Table of mean nearest-neighbour distance, layer spacing and energy above the bulk for sheets that contain tin

Below are the mean nearest-neighbour distance, layer spacing and energy above the bulk of 7 sheets that contain tin. All values were calculated with CHGNet 0.3.0+D3(BJ) using the chgnet package.

| crystal | form | mean nearest-neighbour distance (Å) | layer spacing (Å) | energy above the bulk (J/m²) |
|---|---|---|---|---|
| SnO2 | 2 layers | 2.12 | 4.590 | 0.387 |
| Zr2PtSnS8 | 2 layers | 2.48 | 5.523 | 0.466 |
| SnO | 2 layers | 2.15 | 5.655 | 0.349 |
| ZrSnS4 | 2 layers | 2.56 | 5.690 | 0.418 |
| SnS2 | 4 layers | 2.58 | 5.762 | 0.371 |
| SnSeS | 4 layers | 2.63 | 5.840 | 0.416 |
| SnSe2 | 4 layers | 2.73 | 5.930 | 0.407 |

Where the layer spacing is larger, the mean nearest-neighbour distance is usually larger too. The trend does not hold for SnO compared with Zr2PtSnS8. With 5.655 Å against 5.523 Å, SnO has the larger layer spacing, but its mean nearest-neighbour distance of 2.15 Å is smaller than that of Zr2PtSnS8, which is 2.48 Å. None of the other crystals reaches the mean nearest-neighbour distance of SnSe2, which is 2.73 Å, and none goes below that of SnO2, which is 2.12 Å.